# Volume per atom and formation energy of crystals of space group P-42m

This table gives volume per atom and formation energy for 8 crystals of space group P-42m. Calculations done in CP2K 2026.2 at the LDA level. The mean atomic mass column comes from the formula, not from the calculations.

```
crystal	volume per atom (Å³)	mean atomic mass (u)	formation energy (eV/atom)
Al2GaAsN4	11.587	31.8	-0.735
YAl2GaN4	12.102	33.6	-1.365
Al4SbAsP2	22.499	45.8	-0.443
AlGa2InAs4	23.509	72.6	-0.326
Ga4Sb2AsP	24.227	78.5	-0.215
CaCdHg6S8	25.272	100.8	-0.532
In5CuSe8	26.442	90.7	-0.475
In4SbAs2P	28.390	95.2	-0.161
```

The volume per atom of In4SbAs2P is the largest here, 28.390 Å³. That of Al2GaAsN4 is the smallest, 11.587 Å³. Where the volume per atom is larger, the mean atomic mass is mostly higher as well. One case that does not fit: In5CuSe8 against CaCdHg6S8. The volume per atom of In5CuSe8 is larger (26.442 Å³ against 25.272 Å³). Its mean atomic mass is lower (90.7 u against 100.8 u). The 4 crystals that contain aluminium average 17.424 Å³ in volume per atom. The others average 26.083 Å³. Measured volumes are usually slightly larger than those from LDA. The LDA densities are therefore slightly too high.